Band gap and maximum atomic spin moment for a set of crystals that contain manganese

The band gap and maximum atomic spin moment listed here for 8 crystals that contain manganese are calculated values (r2SCAN+rVV10, the unnamed code). Relaxation of the structures had been done earlier, with r2SCAN.

| crystal | band gap (eV) | max. spin moment of an atom (μB) |
|---|---|---|
| MnCd3Se4 (Pmm2) | 1.2 | 4.30 |
| MnF2 (P4_2/mnm) | 2.9 | 4.21 |
| MnCd3Te4 (Pmm2) | 1.4 | 4.39 |
| Mn4GeTe5 (R-3m) | 0.0 | 4.71 |
| MnCd3S4 (Pmm2) | 1.5 | 4.20 |
| MnFeNi3Pd3 (Pmmm) | 0.0 | 3.99 |
| Ti2MnNiO6 (R3) | 1.3 | 4.00 |
| Th2MnN3 (Immm) | 0.0 | 2.42 |

Mn4GeTe5 has the largest maximum atomic spin moment in the table (4.71 μB), and Th2MnN3 has the smallest maximum atomic spin moment (2.42 μB). A plot of maximum atomic spin moment against band gap for these crystals would show scatter rather than a trend. The series MnCd3S4 4.20 μB, MnCd3Se4 4.30 μB, MnCd3Te4 4.39 μB shows the maximum atomic spin moment increasing steadily as the changing element moves down its group.